The table below lists the density, band gap and lattice parameter a of 6 crystals of space group P-6m2 that contain fluorine, calculated with PBE in GPAW 26.7.0.

| crystal | density (g/cm³) | band gap (eV) | a (Å) |
|---|---|---|---|
| Mg2ScSe3F | 4.4 | 1.5 | 3.83 |
| Mg2MoAs2F | 4.6 | 0.0 | 3.54 |
| ScZn2Se3F | 5.7 | 0.9 | 3.79 |
| Hg2AsF | 8.3 | 0.0 | 4.59 |
| Cs3Br2F | 3.8 | 4.2 | 4.73 |
| Mg2MoN2F | 4.6 | 0.0 | 3.02 |

- The data indicate an inverse tendency: where the band gap is larger, the density is mostly lower.
- Not all crystals follow this pattern. The band gap is larger for ScZn2Se3F (0.9 eV) than for Mg2MoAs2F (0.0 eV), whereas the density of ScZn2Se3F (5.7 g/cm³) is higher than that of Mg2MoAs2F (4.6 g/cm³).
- Among the crystals considered, Hg2AsF has the highest density (8.3 g/cm³) and Cs3Br2F the lowest (3.8 g/cm³).